**Crystals of two elements: calculated band gaps**

Listed below are 8 crystals of two elements together with their band gaps, as calculated with PBE0@PBE using GPAW. Structural relaxation preceded these calculations and was performed with PBE. Unlike the other columns, the mean atomic mass is obtained from the formula rather than from the calculations.

```
crystal    structure  mean atomic mass (u)  band gap (eV)
SiO2        I4_1/amd                  20.0           8.60
GeO2          P3_221                  34.9           5.82
ZnO      zinc blende                  40.7           3.07
GeC      zinc blende                  42.3           3.01
Bi2O3          P-3m1                  93.2           2.71
TeSe2             C2                  95.2           1.70
Si2Ge          I-4m2                  42.9           1.67
SiGe2           P3m1                  57.8           1.66
```

Of all entries, SiO2 shows the largest band gap and SiGe2 the smallest, with values of 8.60 eV and 1.66 eV. The mean atomic mass and the band gap tend to move in opposite directions: where the mean atomic mass is higher, the band gap is mostly smaller. One counterexample is Bi2O3, whose mean atomic mass of 93.2 u is higher than that of Si2Ge (42.9 u). Its band gap of 2.71 eV is nevertheless larger than the 1.67 eV found for Si2Ge. Another counterexample is given by TeSe2 and SiGe2. With 95.2 u, the mean atomic mass of TeSe2 is higher than the 57.8 u of SiGe2, whereas the band gap of TeSe2, 1.70 eV, is larger than that of SiGe2, 1.66 eV. Of the crystals in the table, 4 contain oxygen. Their mean band gap is 5.05 eV, against 2.01 eV for the others.